**A comparison of distance to the site's neighbours, substitution energy, change in volume per atom and density of states near the Fermi level for point defects in crystals that contain boron**

The 16 point defects in crystals that contain boron in the table below are compared by their distance to the site's neighbours, substitution energy, change in volume per atom and density of states near the Fermi level, which were computed with the unnamed code at the r2SCAN level.

<table>
<tr><th>crystal</th><th>crystal structure</th><th>defect</th><th>mean distance to neighbours (Å)</th><th>substitution energy (eV)</th><th>change in volume (%)</th><th>DOS within 0.4 eV of the Fermi level (states/eV per atom)</th></tr>
<tr><td>VB2</td><td>P6/mmm</td><td>Al-doped, cell of 24 atoms</td><td>1.936</td><td>4.52</td><td>5.64</td><td>0.4</td></tr>
<tr><td>WB3</td><td>R-3m</td><td>Al-doped, cell of 32 atoms</td><td>1.977</td><td>3.82</td><td>3.52</td><td>0.1</td></tr>
<tr><td>Fe6Ge2B</td><td>P-62m</td><td>Pb-doped, cell of 27 atoms</td><td>2.639</td><td>2.40</td><td>4.05</td><td>0.5</td></tr>
<tr><td>ZrB2</td><td>P6/mmm</td><td>P-doped, cell of 24 atoms</td><td>1.957</td><td>2.18</td><td>2.69</td><td>0.2</td></tr>
<tr><td>MgB2</td><td>P6/mmm</td><td>Zn-doped, cell of 72 atoms</td><td>2.488</td><td>1.34</td><td>-0.27</td><td>0.2</td></tr>
<tr><td>AlGaInBSb4</td><td>Cm</td><td>Si-doped, cell of 32 atoms</td><td>2.664</td><td>1.22</td><td>0.06</td><td>0.1</td></tr>
<tr><td>RuB2</td><td>Pmmn</td><td>Co-doped, cell of 48 atoms</td><td>2.121</td><td>1.09</td><td>-0.77</td><td>0.2</td></tr>
<tr><td>Mo3B2</td><td>P4/mbm</td><td>P-doped, cell of 30 atoms</td><td>2.112</td><td>0.90</td><td>1.83</td><td>0.5</td></tr>
<tr><td>Ni2B</td><td>I4/mcm</td><td>Zn-doped, cell of 24 atoms</td><td>2.482</td><td>0.50</td><td>1.37</td><td>0.5</td></tr>
<tr><td>ThReB4</td><td>Cmmm</td><td>Fe-doped, cell of 24 atoms</td><td>2.432</td><td>0.35</td><td>-0.66</td><td>0.2</td></tr>
<tr><td>CrB</td><td>Cmcm</td><td>W-doped, cell of 24 atoms</td><td>2.250</td><td>0.31</td><td>2.55</td><td>0.6</td></tr>
<tr><td>ScB2</td><td>P6/mmm</td><td>Mo-doped, cell of 54 atoms</td><td>2.492</td><td>0.26</td><td>-1.31</td><td>0.3</td></tr>
<tr><td>Fe5SiB2</td><td>I4/mcm</td><td>Ni-doped, cell of 32 atoms</td><td>2.143</td><td>0.18</td><td>-0.28</td><td>0.5</td></tr>
<tr><td>TiNbB2</td><td>Amm2</td><td>Mo-doped, cell of 28 atoms</td><td>2.388</td><td>0.08</td><td>-1.04</td><td>0.4</td></tr>
<tr><td>CaB3C3</td><td>R3m</td><td>Y-doped, cell of 28 atoms</td><td>2.732</td><td>-1.04</td><td>0.46</td><td>0.3</td></tr>
<tr><td>Th3B2C3</td><td>P2/m</td><td>O-doped, cell of 32 atoms</td><td>1.390</td><td>-1.72</td><td>-0.82</td><td>0.3</td></tr>
</table>

The change in volume per atom ranges from -1.31 % for Mo-doped ScB2, which has the smallest change in volume per atom, up to 5.64 % for Al-doped VB2, which has the largest change in volume per atom. Crystals with a larger change in volume per atom tend to have a higher substitution energy as well, although this is a general tendency and not a strict rule. Not all crystals fit this pattern, as the case of W-doped CrB and Zn-doped MgB2 shows: the change in volume per atom of W-doped CrB is larger (2.55 % against -0.27 %), while its substitution energy is lower (0.31 eV against 1.34 eV). All defects considered here are neutral, and their energies refer to atoms exchanged with the pure elements.